Listed below are 15 point defects in crystals that contain aluminium. For each, the maximum atomic spin moment and gap between filled and empty levels were obtained by calculation with SCAN in VASP 6.6.1. Structural relaxation preceded the calculations and was carried out with PBEsol.

| crystal | crystal structure | defect | max. spin moment of an atom (μB) | gap between filled and empty levels (eV) |
|---|---|---|---|---|
| ScAlGa2N4 | P-42m | Pb-doped, cell of 32 atoms | 0.14 | 0.00 |
| Al2GaInO6 | R3 | Ga vacancy, cell of 39 atoms | 0.48 | 0.00 |
| Al3NO3 | R-3m | Al vacancy (next to 1 N and 3 O), cell of 27 atoms | 0.71 | 0.00 |
| LaAlO3 | R-3c | Cd-doped, cell of 40 atoms | 0.11 | 0.00 |
| AlInAs2 | P-4m2 | As interstitial, cell of 33 atoms | 0.17 | 0.02 |
| Al2O3 | C2/m | Al vacancy (6-fold site), cell of 29 atoms | 0.55 | 0.09 |
| Al3SbAsP | Cm | Sb vacancy, cell of 35 atoms | 0.12 | 0.23 |
| Al3SbAs2 | Imm2 | Sb vacancy, cell of 29 atoms | 0.06 | 0.25 |
| ScAl2GaN4 | Pm | N vacancy (next to 3 Al and 1 Ga), cell of 31 atoms | 0.10 | 0.36 |
| AlN | wurtzite | Al interstitial, cell of 49 atoms | 0.04 | 0.49 |
| Al2CS | R3m | Al vacancy (3-fold site), cell of 27 atoms | 0.38 | 0.75 |
| Al3InN4 | P-43m | In vacancy, cell of 31 atoms | 0.49 | 0.90 |
| Y2ScAlO6 | P-6m2 | H interstitial, cell of 31 atoms | 0.28 | 1.15 |
| Al3GaO6 | R3 | Mo-doped, cell of 40 atoms | 2.54 | 2.31 |
| LiAlO2 | R-3m | H interstitial, cell of 29 atoms | 0.34 | 2.75 |

No systematic dependence of the gap between filled and empty levels on the maximum atomic spin moment can be discerned among the crystals listed.